Calculated density, Young's modulus, bulk modulus and Poisson's ratio of crystals of space group R-3

Calculations with SevenNet-0 in SevenNet 0.13.0 give the density, Young's modulus, bulk modulus and Poisson's ratio of the 15 crystals of space group R-3 collected in the table.

\begin{tabular}{lrrrr}
\hline
crystal & density (g/cm³) & Young's modulus (GPa) & bulk modulus (GPa) & Poisson's ratio \\
\hline
MgSiO3 & 3.7 & 274 & 181.8 & 0.25 \\
Na8HfO6 & 3.9 & 71 & 61.3 & 0.31 \\
ZnSiO3 & 5.0 & 144 & 180.3 & 0.37 \\
CdPbO3 & 8.3 & 92 & 107.4 & 0.36 \\
ScFeO3 & 4.4 & 185 & 170.4 & 0.32 \\
La2ZrPbO6 & 6.6 & 104 & 89.5 & 0.31 \\
VGaO3 & 5.4 & 129 & 192.7 & 0.39 \\
ScIn3O6 & 6.2 & 151 & 156.0 & 0.34 \\
MnNiO3 & 5.4 & 162 & 146.4 & 0.32 \\
ZrZnO3 & 5.6 & 81 & 152.2 & 0.41 \\
Li16Sb2N8O & 3.0 & 128 & 73.3 & 0.21 \\
BePdF6 & 4.3 & 75 & 51.2 & 0.26 \\
CaSnO3 & 5.0 & 137 & 121.4 & 0.31 \\
MgGeO3 & 4.8 & 216 & 168.8 & 0.29 \\
Mg2TiSiO6 & 3.7 & 197 & 169.1 & 0.31 \\
\hline
\end{tabular}

By and large, Poisson's ratio and density rise together in this table, with a higher Poisson's ratio usually meaning a higher density. Not every pair fits, however. For ZnSiO3 and La2ZrPbO6 the Poisson's ratio is 0.37 and 0.31, and the density is 5.0 g/cm³ and 6.6 g/cm³, so the higher Poisson's ratio here goes with the lower density. The Poisson's ratio ranges from 0.21 for Li16Sb2N8O to 0.41 for ZrZnO3.